In the table, 9 crystals that contain oxygen are given with their effective hole mass and Young's modulus, which were obtained from r2SCAN+rVV10 calculations in VASP.

```
crystal          hole mass (mₑ)  Young's modulus (GPa)
HfO2 (fluorite)            0.71                  328.6
CeO2 (fluorite)            1.38                  214.0
ZrSiO4 (I-4m2)             4.40                  172.2
W3MoO8 (P-6m2)             0.48                  171.0
ZrGeO4 (I-4m2)             4.59                  161.0
CdH2O2 (P-3m1)             1.14                   70.7
Ge3SnO6 (R3)               0.83                   68.2
MgPbO2 (P4mm)              1.23                   43.1
CO2 (Cmce)                 2.58                   17.1
```

- The effective hole mass of ZrGeO4, 4.59 mₑ, is the largest value in the table. At the other end, 0.48 mₑ is obtained for W3MoO8.
- In this table, Young's modulus and effective hole mass do not appear to be related in any clear way.
- Although the Young's modulus is nearly the same for ZrSiO4 (172.2 GPa) and W3MoO8 (171.0 GPa), their effective hole mass is not: 4.40 mₑ for ZrSiO4, 0.48 mₑ for W3MoO8.